# Calculated values: Young's modulus, lattice parameter a and bulk modulus of crystals of space group Imm2 that contain boron

Calculations with MACE-MPA-0 in MACE 0.3.16 supplied the Young's modulus, lattice parameter a and bulk modulus of the 8 crystals of space group Imm2 that contain boron shown in the table.

| crystal | Young's modulus (GPa) | a (Å) | bulk modulus (GPa) |
|---|---|---|---|
| Ga2B3P5 | 138 | 3.370 | 102.2 |
| Fe3CoB4 | 411 | 2.891 | 253.3 |
| Al3B2Sb4As | 62 | 3.944 | 65.0 |
| InB2P3 | 117 | 3.338 | 100.6 |
| GaB2P3 | 140 | 3.328 | 102.2 |
| B3PN2 | 275 | 2.731 | 199.8 |
| In2WB2 | 95 | 3.276 | 107.5 |
| B3SbAsP | 166 | 3.401 | 155.4 |

Al3B2Sb4As shows the largest lattice parameter a in the table (3.944 Å), while B3PN2 shows the smallest lattice parameter a (2.731 Å). On the whole, the bulk modulus falls as the lattice parameter a rises, though the trend admits exceptions. One departure from the trend concerns B3SbAsP and GaB2P3. The lattice parameter a is 3.401 Å for B3SbAsP and 3.328 Å for GaB2P3, while the bulk modulus is 155.4 GPa and 102.2 GPa respectively, so the bulk modulus of B3SbAsP is higher.